# Surface energy, band gap and mean nearest-neighbour distance of films with (110) faces that contain tellurium

Here we have 8 films with (110) faces that contain tellurium, and the table gives their surface energy, band gap and mean nearest-neighbour distance as we calculate them with LDA in VASP 6.6.1.

```
crystal           crystal structure    film  surface energy (J/m²)  band gap (eV)  mean nearest-neighbour distance (Å)
Cr3Te(110)                    Fm-3m   8.3 Å                   1.29            0.0                                2.264
CeTe(110)                 CsCl type   8.0 Å                   0.78            0.0                                3.192
Sb4Te5Se(110)                  C2/m  10.7 Å                   0.48            0.0                                2.883
CsSc3Au2Te6(110)               C2/m  12.0 Å                   0.46            0.5                                2.802
AgInTe2(110)                  I-42d   9.0 Å                   0.38            1.0                                2.695
CdTe(110)               zinc blende   9.1 Å                   0.35            1.4                                2.741
CaTe(110)                 rock salt   8.9 Å                   0.75            1.4                                3.018
ZnTe(110)               zinc blende   4.2 Å                   0.37            2.3                                2.531
```

Of all these crystals, CdTe(110) shows the lowest surface energy at 0.35 J/m², while Cr3Te(110) reaches 1.29 J/m², the highest surface energy here. If we compare any two crystals, the one with the larger band gap most often has the lower surface energy. CaTe(110) breaks this: its band gap is 1.4 eV against 0.5 eV for CsSc3Au2Te6(110), so it has the larger band gap, yet its surface energy of 0.75 J/m² is higher than the 0.46 J/m² of CsSc3Au2Te6(110).